**Computed values of mean nearest-neighbour distance, electron affinity and ionisation energy for films with (11-20) faces**

Calculated values of mean nearest-neighbour distance, electron affinity and ionisation energy are given below for 9 films with (11-20) faces. All were obtained with PBEsol using the unnamed code.

```json
[
  {"crystal": "Al2GaSb3(11-20)", "crystal structure": "P3m1", "film": "8.7 Å", "mean nearest-neighbour distance (Å)": 2.65, "electron affinity (eV)": 4.16, "ionisation energy (eV)": 4.77},
  {"crystal": "MgZnCdP2(11-20)", "crystal structure": "–", "film": "8 Å, Cd at the surface", "mean nearest-neighbour distance (Å)": 2.49, "electron affinity (eV)": 4.07, "ionisation energy (eV)": 4.40},
  {"crystal": "CaCdGeP2(11-20)", "crystal structure": "P6_3mc", "film": "7.9 Å", "mean nearest-neighbour distance (Å)": 2.49, "electron affinity (eV)": 4.58, "ionisation energy (eV)": 4.62},
  {"crystal": "ZnHgTeSe(11-20)", "crystal structure": "R3m", "film": "4.3 Å", "mean nearest-neighbour distance (Å)": 2.48, "electron affinity (eV)": 3.78, "ionisation energy (eV)": 5.38},
  {"crystal": "Al4GaSbAs4(11-20)", "crystal structure": "R3m", "film": "6.1 Å", "mean nearest-neighbour distance (Å)": 2.46, "electron affinity (eV)": 5.04, "ionisation energy (eV)": 5.14},
  {"crystal": "Zn2Cd2SeS3(11-20)", "crystal structure": "R3m", "film": "8.0 Å", "mean nearest-neighbour distance (Å)": 2.36, "electron affinity (eV)": 4.12, "ionisation energy (eV)": 5.92},
  {"crystal": "Zn2BeTeSe2(11-20)", "crystal structure": "P3m1", "film": "9.9 Å", "mean nearest-neighbour distance (Å)": 2.33, "electron affinity (eV)": 3.61, "ionisation energy (eV)": 5.55},
  {"crystal": "Zn4CdS5(11-20)", "crystal structure": "R3m", "film": "5.8 Å", "mean nearest-neighbour distance (Å)": 2.29, "electron affinity (eV)": 3.75, "ionisation energy (eV)": 5.98},
  {"crystal": "ScGaCu2O4(11-20)", "crystal structure": "P-3m1", "film": "6.2 Å", "mean nearest-neighbour distance (Å)": 1.85, "electron affinity (eV)": 3.50, "ionisation energy (eV)": 4.55}
]
```

Among the crystals listed, Al2GaSb3(11-20) has the largest mean nearest-neighbour distance, at 2.65 Å, and ScGaCu2O4(11-20) the smallest, at 1.85 Å. Crystals with a larger electron affinity tend to have a larger mean nearest-neighbour distance as well. Against this trend, the mean nearest-neighbour distance of Al4GaSbAs4(11-20) (2.46 Å) is smaller than that of MgZnCdP2(11-20) (2.49 Å), even though the electron affinity of Al4GaSbAs4(11-20) (5.04 eV) is larger than that of MgZnCdP2(11-20) (4.07 eV).